Below are the band gap and volume per atom of 11 crystals of space group Cmmm that contain bromine. The calculations used r2SCAN as implemented in VASP 6.6.1.

```
crystal   band gap (eV)  volume per atom (Å³)
Rb2PbPBr            0.0                39.000
K2PbPBr             0.0                35.593
Cs2PbPBr            0.0                43.587
Ag2PbPBr            0.0                25.325
Na2PbPBr            0.0                28.747
SnBrCl              1.9                34.056
CsAsBr4             1.9                40.719
PbBrCl              3.1                35.970
Sr2Br2O             3.8                26.734
CaBrCl              5.4                31.022
SrBrCl              5.5                36.325
```

The volume per atom is largest for Cs2PbPBr, at 43.587 Å³, and smallest for Ag2PbPBr, at 25.325 Å³. No clear trend links the band gap to the volume per atom across these crystals. Down the group, the volume per atom rises without a break: Na2PbPBr 28.747 Å³, K2PbPBr 35.593 Å³, Rb2PbPBr 39.000 Å³, Cs2PbPBr 43.587 Å³.